# Calculated maximum zone-centre phonon frequency without LO shift, lattice parameter a, elastic constant C12 and Debye temperature for crystals of space group Fm-3m that contain oxygen

Below are 11 crystals of space group Fm-3m that contain oxygen. For each one, the table gives maximum zone-centre phonon frequency without LO shift, lattice parameter a, elastic constant C12 and Debye temperature. The values come from PBEsol calculations in GPAW.

| crystal | max. phonon at Γ, no LO shift (cm⁻¹) | a (Å) | C12 (GPa) | elastic Debye temperature (K) |
|---|---|---|---|---|
| Ba2ZnTeO6 | 684.39 | 8.12 | 108.38 | 417 |
| Ba2TiNbO6 | 715.78 | 8.06 | 105.95 | 570 |
| Ba2TiPbO6 | 729.42 | 8.24 | 88.47 | 471 |
| Sr2SnPbO6 | 771.05 | 8.27 | 69.79 | 435 |
| BaSrTi2O6 | 787.08 | 7.88 | 107.69 | 652 |
| K2NbBiO6 | 800.64 | 8.14 | 54.57 | 568 |
| NbAlPb2O6 | 805.10 | 7.82 | 131.55 | 480 |
| SrTi2PbO6 | 818.09 | 7.82 | 116.12 | 576 |
| K2NbSbO6 | 842.96 | 7.94 | 71.25 | 684 |
| K2TaSbO6 | 869.12 | 7.95 | 72.39 | 628 |
| Ca2NbAlO6 | 890.38 | 7.66 | 107.13 | 736 |

There is a tendency here. A higher Debye temperature mostly means a higher maximum zone-centre phonon frequency without LO shift. The tendency does not hold for Ba2TiNbO6 and Sr2SnPbO6. The Debye temperature is 570 K for Ba2TiNbO6 and 435 K for Sr2SnPbO6. The maximum zone-centre phonon frequency without LO shift is 715.78 cm⁻¹ for Ba2TiNbO6 and 771.05 cm⁻¹ for Sr2SnPbO6, so lower for Ba2TiNbO6. A further exception is BaSrTi2O6 compared with NbAlPb2O6. BaSrTi2O6 has a higher Debye temperature (652 K vs. 480 K), but its maximum zone-centre phonon frequency without LO shift is lower (787.08 cm⁻¹ vs. 805.10 cm⁻¹). Ca2NbAlO6 has the highest maximum zone-centre phonon frequency without LO shift, at 890.38 cm⁻¹. Ba2ZnTeO6 has the lowest, at 684.39 cm⁻¹. 4 crystals here contain barium. Their mean maximum zone-centre phonon frequency without LO shift is 729.17 cm⁻¹. For the others, it is 828.19 cm⁻¹.